This table gives computed formation energy and lattice parameter a for 6 crystals of space group P-42m that contain phosphorus. The calculations used PBE as implemented in the unnamed code.

```
crystal	formation energy (eV/atom)	a (Å)
MgZn2As2P4	0.0159	5.7575
Al4SbAs2P	-0.4069	5.7977
Ga4SbAs2P	-0.2848	5.8110
Mg2ZnAs2P4	-0.0547	5.8613
Zn2CdSb2P4	0.1654	6.0178
ZnCd2Sb2P4	0.1661	6.2389
```

A larger lattice parameter a usually goes with a higher formation energy in this set. Ga4SbAs2P and MgZn2As2P4 run against this trend. Ga4SbAs2P has the larger lattice parameter a (5.8110 Å against 5.7575 Å). Yet its formation energy is lower (-0.2848 eV/atom against 0.0159 eV/atom). The lattice parameter a spans from 5.7575 Å for MgZn2As2P4 to 6.2389 Å for ZnCd2Sb2P4.